## Band gap and lattice parameter c of crystals of space group R-3c

This page collects the calculated band gap and lattice parameter c of 17 crystals of space group R-3c, obtained with LDA in the unnamed plane-wave code.

| crystal | band gap (eV) | c (Å) |
|---|---|---|
| Al2O3 | 6.43 | 12.891 |
| Sc2O3 | 4.21 | 13.973 |
| ScAlO3 | 4.03 | 12.260 |
| YScO3 | 3.43 | 14.513 |
| LiTaO3 | 3.29 | 13.570 |
| LiNO3 | 3.12 | 14.320 |
| Ga2O3 | 3.04 | 13.306 |
| LuScO3 | 2.94 | 14.167 |
| TaAgO3 | 1.66 | 13.719 |
| AgNO3 | 1.45 | 16.263 |
| Sr3CdIrO6 | 0.00 | 11.579 |
| SrNbO3 | 0.00 | 13.694 |
| ScTiO3 | 0.00 | 12.666 |
| CaNbO3 | 0.00 | 13.342 |
| Ti2O3 | 0.00 | 13.759 |
| Sr3MgIrO6 | 0.00 | 10.957 |
| LiS3N | 0.00 | 15.786 |

No clear trend connects band gap with lattice parameter c in this table. Of the crystals, 3 contain strontium. Their mean band gap is 0.00 eV, against 2.40 eV for the others.